Crystals that contain carbon: elastic constant C13, elastic constant C44 and shear modulus

This table holds elastic constant C13, elastic constant C44 and shear modulus of 7 crystals that contain carbon. Each value is an LDA result from the unnamed code.

| crystal | structure | C13 (GPa) | C44 (GPa) | shear modulus (GPa) |
|---|---|---|---|---|
| Cs2PdC2 | P-3m1 | 12.45 | 4 | 14.23 |
| Tl4C3 | R-3m | 46.42 | 27 | 33.82 |
| Si2Ge3C | I-4m2 | 68.21 | 81 | 66.94 |
| TaGeC2 | P6_3mc | 101.52 | 56 | 90.16 |
| MoSiC2 | P6_3mc | 129.98 | 78 | 105.50 |
| Zr5Si2C3 | R-3m | 115.37 | 141 | 120.49 |
| TaNbC2 | P-6m2 | 150.83 | 67 | 129.49 |

Of all entries, TaNbC2 shows the highest shear modulus (129.49 GPa) and Cs2PdC2 the lowest (14.23 GPa). Shear modulus and elastic constant C13 tend to rise together. A higher shear modulus usually comes with a higher elastic constant C13. Against the trend, Zr5Si2C3 has a higher shear modulus than MoSiC2, 120.49 GPa against 105.50 GPa, and an elastic constant C13 that is lower, 115.37 GPa against 129.98 GPa.